Calculations with PBEsol, carried out in VASP, provided the degree of spin polarisation near the Fermi level and density of the 8 crystals of two elements given in the table.

| crystal | structure | degree of spin polarisation (%) | density (g/cm³) |
|---|---|---|---|
| Li2Ce | cubic Laves | 66 | 3.82 |
| Ti2Cu3 | I4/mmm | 5 | 7.10 |
| Mn3Si | Pm-3n | 37 | 7.54 |
| Fe4Co | I4/mmm | 22 | 8.52 |
| CoCu5 | P2/m | 38 | 9.34 |
| Co2Ni | P4/nmm | 72 | 9.42 |
| FePd | R-3m | 67 | 10.16 |
| Co5Pd2 | C2/m | 71 | 10.28 |

Where the density is higher, the degree of spin polarisation near the Fermi level is mostly higher too. One deviation from the trend is found when Fe4Co is compared with Li2Ce: with a higher density (8.52 g/cm³ against 3.82 g/cm³), Fe4Co nevertheless has a degree of spin polarisation near the Fermi level that is lower (22 % against 66 %). Comparable values of the density are obtained for CoCu5 and Co2Ni (9.34 g/cm³ and 9.42 g/cm³). Their degrees of spin polarisation near the Fermi level, however, are clearly different: 38 % for CoCu5 and 72 % for Co2Ni. The 4 crystals that contain cobalt have a mean density of 9.39 g/cm³, whereas the mean for the remaining crystals is 7.16 g/cm³. The density is highest for Co5Pd2 (10.28 g/cm³) and lowest for Li2Ce (3.82 g/cm³).